# Results for point defects in crystals that contain cadmium: defect formation energy and gap between filled and empty levels

Calculations with r2SCAN, performed in VASP, provide the defect formation energy and gap between filled and empty levels of the 18 point defects in crystals that contain cadmium tabulated below.

| crystal | crystal structure | defect | defect formation energy (eV) | gap between filled and empty levels (eV) |
|---|---|---|---|---|
| Mg4CdSe5 | R3m | Cd-on-Mg antisite (site 3 of 4), cell of 30 atoms | 1.4 | 2.2 |
| MgZnCdO3 | Cm | O vacancy (next to 2 Cd, 1 Mg and 1 Zn), cell of 35 atoms | 3.3 | 1.8 |
| CdSe | zinc blende | Se vacancy, cell of 31 atoms | 3.2 | 1.8 |
| Cd3SeS2 | P3m1 | Ne interstitial, cell of 55 atoms | 0.8 | 1.2 |
| MgZn3Cd2O6 | Cm | Cd-on-Zn antisite (site 1 of 3), cell of 36 atoms | 1.2 | 0.9 |
| ZnCd3Te3Se | R3m | Cd-on-Zn antisite, cell of 32 atoms | 0.0 | 0.9 |
| Cd4TeSeS2 | Amm2 | S-on-Te antisite, cell of 32 atoms | -0.7 | 0.8 |
| CdZnS2 | P-4m2 | Cd-on-S antisite, cell of 32 atoms | 4.4 | 0.8 |
| Cd3Hg2S5 | R3m | S-on-Hg antisite (site 1 of 2), cell of 30 atoms | 2.3 | 0.8 |
| Cd3Se2S | I-4m2 | Cd interstitial, cell of 31 atoms | 2.4 | 0.6 |
| ZnCd2HgTe4 | P3m1 | Hg-on-Zn antisite, cell of 32 atoms | 0.6 | 0.5 |
| Cd4HgTe3Se2 | Imm2 | Hg-on-Cd antisite (site 2 of 4), cell of 30 atoms | 0.9 | 0.5 |
| ZnCd2Hg3Te3S3 | Cm | Te-on-Hg antisite (site 2 of 2), cell of 36 atoms | 1.8 | 0.1 |
| CdHg2Te2Se | P3m1 | Te-on-Se antisite, cell of 24 atoms | 0.2 | 0.0 |
| BeCdGe2As4 | I-4 | Li interstitial, cell of 33 atoms | -0.1 | 0.0 |
| CdHgS2 | P-4m2 | Hg-on-S antisite, cell of 32 atoms | 3.0 | 0.0 |
| BaSrCd4P4 | C2/m | Cu interstitial, cell of 31 atoms | 1.9 | 0.0 |
| Cd5HgSeS5 | P31m | H interstitial, cell of 37 atoms | 1.4 | 0.0 |

For the crystals considered here, the gap between filled and empty levels and the defect formation energy vary largely independently of each other. Of all crystals listed, the Cd-on-S antisite in CdZnS2 shows the highest defect formation energy (4.4 eV). At the other end of the range stands the S-on-Te antisite in Cd4TeSeS2, with -0.7 eV.

All defects considered are neutral. Their energies refer to atoms exchanged with the pure elements.